The following table contains calculated transverse speed of sound and Poisson's ratio for 12 crystals of four elements. The calculations were done with PBEsol in VASP 6.6.1.

```
crystal       structure  transverse speed of sound (km/s)  Poisson's ratio
Li4AlGa3C4        P-43m                             5.439             0.13
Zr2HfNbN4         P-6m2                             4.177             0.26
Ni4CuAgSn2       P4/mmm                             1.973             0.39
AlB4As2P3           R3m                             4.921             0.21
LiAlC2O6            R-3                             4.309             0.23
GaIn2SbAs2        I-4m2                             2.156             0.29
CuAgIrRu           P4mm                             2.754             0.29
InCd2AgSe4        I-42m                             1.612             0.37
Ga2In3Sb2As3        R3m                             2.148             0.29
Cd4TeSeS2          Amm2                             1.695             0.37
SiGeSn2O8          Pmmm                             4.143             0.29
NaTi2BiO6        P4/mmm                             3.820             0.30
```

I obtain the highest Poisson's ratio for Ni4CuAgSn2, with 0.39, and the lowest for Li4AlGa3C4, with 0.13. There is a general tendency for the Poisson's ratio to be lower when the transverse speed of sound is higher.

For NaTi2BiO6 and Ga2In3Sb2As3, the trend is reversed: NaTi2BiO6 has the higher transverse speed of sound of the two (3.820 km/s and 2.148 km/s), but the Poisson's ratio of NaTi2BiO6 (0.30) is higher than that of Ga2In3Sb2As3 (0.29). Separating the 3 crystals that contain aluminium from the rest gives mean Poisson's ratios of 0.19 and 0.32, respectively.